Below are 14 films with (111) faces. Their mean nearest-neighbour distance, work function and surface energy come from PBEsol calculations carried out in VASP 6.6.1.

| crystal | crystal structure | film | mean nearest-neighbour distance (Å) | work function (eV) | surface energy (J/m²) |
|---|---|---|---|---|---|
| W(111) | bcc | 7.3 Å | 2.59 | 4.37 | 4.05 |
| MnPt3(111) | Cu3Au type | 4.5 Å | 2.69 | 5.31 | 1.99 |
| Ru(111) | fcc | 8.7 Å | 2.59 | 5.06 | 2.84 |
| CoCu3(111) | Cu3Au type | 6.1 Å | 2.48 | 4.92 | 1.81 |
| CdPt3(111) | Cu3Au type | 4.6 Å | 2.74 | 5.14 | 1.54 |
| Ru2P(111) | antifluorite | 9.5 Å | 2.36 | 4.84 | 2.10 |
| MnNi3(111) | Cu3Au type | 8.1 Å | 2.45 | 4.94 | 2.39 |
| PrPt3(111) | Cu3Au type | 4.7 Å | 2.79 | 3.83 | 1.48 |
| Ta(111) | bcc | 10.4 Å | 2.72 | 3.93 | 2.99 |
| LaTl3(111) | Cu3Au type | 8.3 Å | 3.29 | 3.56 | 0.74 |
| AgPt3(111) | Cu3Au type | 9.1 Å | 2.75 | 5.43 | 1.51 |
| HgPt3(111) | Cu3Au type | 11.6 Å | 2.79 | 5.32 | 1.27 |
| Co(111) | fcc | 22.0 Å | 2.43 | 5.18 | 2.51 |
| Mg2Pb(111) | antifluorite | 15.9 Å | 2.93 | 3.32 | 0.45 |

Among these crystals, Ru2P(111) has the smallest mean nearest-neighbour distance, 2.36 Å, while that of LaTl3(111) is largest, 3.29 Å. Comparing any two crystals, the one with the higher surface energy usually has the smaller mean nearest-neighbour distance. The tendency does not hold for W(111) and Ru2P(111). Although W(111) has the higher surface energy, 4.05 J/m² compared with 2.10 J/m², its mean nearest-neighbour distance of 2.59 Å is larger than the 2.36 Å of Ru2P(111).